## Band gaps of crystals that contain niobium

We ran HSE06 calculations in PySCF for 6 crystals that contain niobium. The table shows the resulting band gaps. The structures used here come from an earlier relaxation with r2SCAN, which is another method. The mean atomic mass is not a calculated result. It follows from the formula.

```
crystal                mean atomic mass (u)  band gap (eV)
NbAs (I4_1md)                          83.9            0.0
TaNb3As4 (Cm)                          94.9            0.0
TaNb3P4 (Cm)                           72.9            0.0
NbFeSb (half-Heusler)                  90.2            1.2
NbFeBi (half-Heusler)                 119.2            1.3
KNbO3 (R3m)                            36.0            3.5
```

In this table, band gap and mean atomic mass show no clear relation.